## Calculated density and mean nearest-neighbour distance for crystals of space group P-1

Here are calculated values for 17 crystals of space group P-1, covering density and mean nearest-neighbour distance, obtained with PET-OMat-S using UPET. The mean atomic mass in the table is not a calculated result but follows directly from the formula.

```
crystal        density (g/cm³)  mean nearest-neighbour distance (Å)  mean atomic mass (u)
LiBeBO3                    2.4                               1.4996                  12.5
Rb3AgAu2C6N6               3.1                               1.6263                  50.8
CaC2                       2.2                               1.6973                  21.4
Li2CuMo2O8                 4.5                               1.8619                  30.6
Li4GeO4                    3.0                               1.8632                  18.3
La2FeCoO6                  6.9                               2.0422                  48.9
Sr2CrN3                    4.7                               2.0495                  44.9
Sc6Al4GaInN12              4.8                               2.1257                  30.4
Ba2LaRuO6                  6.3                               2.1836                  61.1
Zn2NiCuS8                  4.2                               2.1961                  42.5
MnP4                       4.1                               2.2161                  35.8
LaMnFeIr2As12              8.3                               2.4315                  90.2
Mn4Al11                    4.1                               2.4565                  34.4
ScAlBr4Cl2                 3.6                               2.4685                  57.8
Mo6PbSe4S4                 6.6                               2.4866                  81.8
TiAl12WMo2                 5.1                               2.6755                  46.7
Pb5SeS4                    7.5                               3.0039                 124.3
```

Of all the entries, LaMnFeIr2As12 shows the highest density (8.3 g/cm³) and CaC2 the lowest (2.2 g/cm³). On the whole, a higher density goes along with a higher mean atomic mass in this set. This does not hold for Sc6Al4GaInN12 and Rb3AgAu2C6N6: the density of Sc6Al4GaInN12 is higher (4.8 g/cm³ compared with 3.1 g/cm³), but its mean atomic mass is lower, 30.4 u against 50.8 u. The reason Rb3AgAu2C6N6 ends up less dense than Sc6Al4GaInN12 despite its heavier atoms is that each atom occupies more space, 27.58 Å³ compared with 10.51 Å³. Density is the mean atomic mass over the volume per atom, so the extra volume outweighs the extra mass. A further case that does not fit is Li2CuMo2O8 compared with ScAlBr4Cl2: even with the higher density of the two, 4.5 g/cm³ against 3.6 g/cm³, Li2CuMo2O8 shows a lower mean atomic mass of 30.6 u, while ScAlBr4Cl2 sits at 57.8 u. The lower density of ScAlBr4Cl2 is explained entirely by how much room its atoms take up. Its volume per atom is 26.70 Å³, against 11.17 Å³ for Li2CuMo2O8, and since density is mean atomic mass divided by that volume, this outweighs the heavier atoms of ScAlBr4Cl2. Averaged over the 3 entries that contain lanthanum, the density is 7.2 g/cm³, while the remaining crystals average 4.3 g/cm³.